**Table of maximum zone-centre phonon frequency without LO shift, volume per atom and elastic constant C44 for crystals of space group I-42d**

Each row is one of 7 crystals of space group I-42d. The columns give the maximum zone-centre phonon frequency without LO shift, volume per atom and elastic constant C44. These are calculated values (PET-OMAD-S, UPET).

```
crystal	max. phonon at Γ, no LO shift (cm⁻¹)	volume per atom (Å³)	C44 (GPa)
Cd2TeSe	181.4	31.1	20.0
RbInS2	337.9	29.7	9.4
KGaS2	366.3	24.8	15.5
GePbP2	368.4	23.5	12.1
CuSbN2	590.9	13.1	49.2
CuAsN2	694.4	11.2	80.8
CuPN2	959.3	9.4	113.3
```

Of all crystals in the table, CuPN2 has the highest elastic constant C44 (113.3 GPa). RbInS2 has the lowest elastic constant C44 (9.4 GPa). As a rule, a higher elastic constant C44 comes with a smaller volume per atom. There may be exceptions. Take Cd2TeSe and GePbP2. The elastic constant C44 of Cd2TeSe is higher (20.0 GPa vs. 12.1 GPa), but its volume per atom is larger (31.1 Å³ vs. 23.5 Å³). This goes against the trend. Down one group, with all else fixed: CuPN2 113.3 GPa, CuAsN2 80.8 GPa, CuSbN2 49.2 GPa. The elastic constant C44 decreases at each step.